### Crystals of two elements: band gaps

The rows hold 7 crystals of two elements. Their band gaps are calculated values, obtained with PBE in VASP. Before these calculations, each structure was relaxed with PBE+D3(BJ). The mean atomic masses need no calculation. The formulas fix them.

```
crystal,mean atomic mass (u),band gap (eV)
CdI2 (CdI2 type),122.1,2.283
HfCl4 (P2/c),64.1,3.909
MoS2 (P6_3/mmc),53.4,0.774
SnCl4 (P2/c),52.1,2.325
ZrS2 (CdI2 type),51.8,0.638
ZrCl4 (P2/c),46.6,3.578
TiCl4 (P2/c),37.9,2.353
```

Band gap and mean atomic mass show no clear relation in this table.